The elastic constant C33 and elastic constant C11 given here for 10 crystals of space group P3m1 are calculated values, obtained with CHGNet 0.3.0 in the chgnet package.

| crystal | C33 (GPa) | C11 (GPa) |
|---|---|---|
| MgCd3Sn4O8 | 53.93 | 51.58 |
| Ga3As2N | 107.40 | 57.65 |
| AlInP2 | 70.82 | 88.15 |
| Si2Sn | 108.37 | 93.38 |
| MgCoO2 | 120.92 | 132.25 |
| Mg5CoO6 | 111.55 | 153.67 |
| ZnSnN2 | 135.59 | 155.45 |
| Si2C | 291.14 | 180.81 |
| ZnGeN2 | 218.08 | 185.30 |
| ZnSiN2 | 300.74 | 208.40 |

A general tendency is observed for the elastic constant C33 and the elastic constant C11 to rise together. An exception is formed by Ga3As2N and AlInP2: Ga3As2N has the higher elastic constant C33 (107.40 GPa against 70.82 GPa), yet its elastic constant C11 is lower (57.65 GPa against 88.15 GPa).